## Computed values for crystals that contain cerium: density, volume per atom and density of states near the Fermi level

Below are the density, volume per atom and density of states near the Fermi level of 8 crystals that contain cerium. All values come from calculations with PBE in VASP.

| crystal | structure | density (g/cm³) | volume per atom (Å³) | DOS within 0.2 eV of the Fermi level (states/eV per atom) |
|---|---|---|---|---|
| Ce4ZnCu2Au | Pmmm | 9.1 | 21.607 | 2.30 |
| Ce2InNi2 | P4/mbm | 8.2 | 20.761 | 1.64 |
| Ce2AlCo2As | P4mm | 7.1 | 19.433 | 1.58 |
| CeSn3 | Cu3Au type | 7.8 | 26.270 | 1.44 |
| CeFeCoP2 | I-4m2 | 7.0 | 15.016 | 1.25 |
| LaCeTa2S2 | P4mm | 8.1 | 24.065 | 1.24 |
| CeNiSi2 | Cmcm | 6.2 | 16.982 | 1.10 |
| NaCeO2 | I4_1/amd | 5.1 | 15.860 | 0.79 |

There is a general trend in the table. When the density is higher, the density of states near the Fermi level is in most cases higher as well. The trend does not hold for LaCeTa2S2 and Ce2AlCo2As. Although LaCeTa2S2 has the higher density, 8.1 g/cm³ compared with 7.1 g/cm³, its density of states near the Fermi level of 1.24 states/eV per atom is lower than that of Ce2AlCo2As, 1.58 states/eV per atom. Of the crystals in the table, Ce4ZnCu2Au has the highest density (9.1 g/cm³) and NaCeO2 has the lowest density (5.1 g/cm³).